Table of minimum direct gaps for crystals that contain mercury

In the following table, 14 crystals that contain mercury are compared by their minimum direct gaps, as calculated with r2SCAN+D3(BJ) in GPAW 26.7.0. The calculations start from structures previously relaxed with PBEsol. Unlike the other columns, the mean atomic mass is derived from the formula rather than from the calculations.

| crystal | structure | minimum direct gap (eV) | mean atomic mass (u) |
|---|---|---|---|
| MgZnHgS3 | P3m1 | 1.42 | 64 |
| Mg2HgSeS2 | P3m1 | 1.53 | 65 |
| MgCdHgS3 | P3m1 | 1.22 | 72 |
| Zn2HgSeS2 | P3m1 | 1.09 | 79 |
| HgF2 | fluorite | 1.68 | 80 |
| ZnHgS2 | P3m1 | 0.93 | 83 |
| ZnHgS2 | P6_3mc | 0.90 | 83 |
| Cd3HgS4 | P-4m2 | 1.08 | 83 |
| Cd2HgSeS2 | P3m1 | 0.62 | 95 |
| CdHgSeS | P3m1 | 0.32 | 106 |
| Cd3HgTe2SeS | P3m1 | 0.19 | 113 |
| HgZnTe2 | P-4m2 | 0.65 | 130 |
| HgZnTe2 | P3m1 | 0.56 | 130 |
| HgCdTe2 | P3m1 | 0.34 | 142 |

As a rule, though with some exceptions, the mean atomic mass is lower for crystals whose minimum direct gap is larger. The tendency does not hold for HgZnTe2 (P-4m2) and CdHgSeS: HgZnTe2 (P-4m2) has the larger minimum direct gap of the two, 0.65 eV against 0.32 eV, but its mean atomic mass, 130 u, is higher than that of CdHgSeS, 106 u. Separating the 4 crystals that contain tellurium from the rest gives mean minimum direct gap values of 0.44 eV and 1.08 eV respectively.